Crystals of space group P3m1: elastic constant C13, Young's modulus and elastic constant C11

For 11 crystals of space group P3m1, the elastic constant C13, Young's modulus and elastic constant C11 below were calculated with PBE in VASP.

```
crystal     C13 (GPa)  Young's modulus (GPa)  C11 (GPa)
Cd2AsCl         10.44                  17.46         49
ZnCdTe2         22.94                  42.61         59
MgZnCdTe3       23.52                  39.46         59
Cd3Te2Se        25.42                  36.53         59
AlGaIn4Sb6      21.10                  52.49         70
SiGe2           26.36                 126.97        147
AlGa2P3         36.48                 123.61        154
YGaN2           94.84                 101.90        174
Mg2Zn3CdO6      94.47                 169.87        251
MoSi3C4         80.39                 348.17        433
Si7GeC8         49.46                 419.99        474
```

Where the Young's modulus is higher, the elastic constant C11 tends to be higher as well. The tendency does not hold for SiGe2 against YGaN2. With a Young's modulus of 126.97 GPa against 101.90 GPa, SiGe2 still has an elastic constant C11 of 147 GPa, which is lower than the 174 GPa of YGaN2. Of these, Si7GeC8 has the highest elastic constant C11 (474 GPa) and Cd2AsCl the lowest elastic constant C11 (49 GPa).